## Films with (11-20) faces: mean nearest-neighbour distance and band gap

The following 7 films with (11-20) faces were calculated with PBE, using GPAW. For each crystal the table shows the mean nearest-neighbour distance and band gap.

| crystal | crystal structure | film | mean nearest-neighbour distance (Å) | band gap (eV) |
|---|---|---|---|---|
| YTe(11-20) | NiAs type | 6.4 Å | 3.0096 | 0.0 |
| SnPbTe2(11-20) | R-3m | 6.9 Å | 3.1250 | 0.0 |
| Si2Pb(11-20) | P3m1 | 6.3 Å | 2.5277 | 0.0 |
| AlAs(11-20) | wurtzite | 10.1 Å | 2.4558 | 1.6 |
| ZrS(11-20) | WC type | 8.6 Å | 2.5875 | 0.0 |
| MnBi(11-20) | NiAs type | 4.3 Å | 2.7574 | 0.0 |
| LuYO3(11-20) | P3m1 | 7.3 Å | 2.1465 | 2.6 |

The mean nearest-neighbour distance and the band gap tend to move in opposite directions here: a larger mean nearest-neighbour distance usually comes with a smaller band gap. The mean nearest-neighbour distance is largest for SnPbTe2(11-20) (3.1250 Å) and smallest for LuYO3(11-20) (2.1465 Å).